Computed density, bulk modulus and shear modulus for a set of crystals of space group C2

UPET 0.3.1 calculations at the PET-OMAD-S level supplied the density, bulk modulus and shear modulus of the 18 crystals of space group C2 collected here.

| crystal | density (g/cm³) | bulk modulus (GPa) | shear modulus (GPa) |
|---|---|---|---|
| NaLiGe2 | 3.610 | 32 | 12 |
| Li2Al2TeSe3 | 3.678 | 35 | 16 |
| AlAgSiTe2Se2 | 5.109 | 33 | 19 |
| AlGa2In3Sb6 | 5.439 | 43 | 23 |
| Al2GaIn3Sb6 | 5.240 | 45 | 23 |
| Cd2Sn2As3P | 5.479 | 55 | 25 |
| V2CuBiO7 | 5.523 | 59 | 26 |
| Cu4AuSn | 11.294 | 133 | 32 |
| YScSi2O7 | 3.764 | 145 | 61 |
| Nb4AsP3 | 7.004 | 173 | 89 |
| Ta2NbAl2W3 | 13.693 | 201 | 91 |
| TaNbP2 | 8.989 | 189 | 100 |
| Ta3SiGe5 | 11.078 | 164 | 111 |
| TiTaSi3Ge | 7.372 | 153 | 112 |
| Sc2Al2GaInN6 | 5.588 | 213 | 120 |
| Ti2TaNbMo2Si12 | 6.016 | 167 | 120 |
| Ta3Nb3PN5 | 11.065 | 285 | 171 |
| TaNbN2 | 11.746 | 305 | 192 |

Crystals with a higher density tend to have a higher bulk modulus as well. The rule does not hold for every pair. Cu4AuSn has a higher density than Sc2Al2GaInN6 (11.294 g/cm³ against 5.588 g/cm³), yet a lower bulk modulus (133 GPa against 213 GPa). No other crystal in the table reaches the density of Ta2NbAl2W3, 13.693 g/cm³, and none falls below that of NaLiGe2, 3.610 g/cm³. A mean density of 9.994 g/cm³ for the 7 crystals that contain tantalum stands against 5.612 g/cm³ for all the others. Ta3SiGe5 and Ta3Nb3PN5 have nearly the same density, 11.078 g/cm³ and 11.065 g/cm³, yet their bulk moduli differ clearly: 164 GPa against 285 GPa.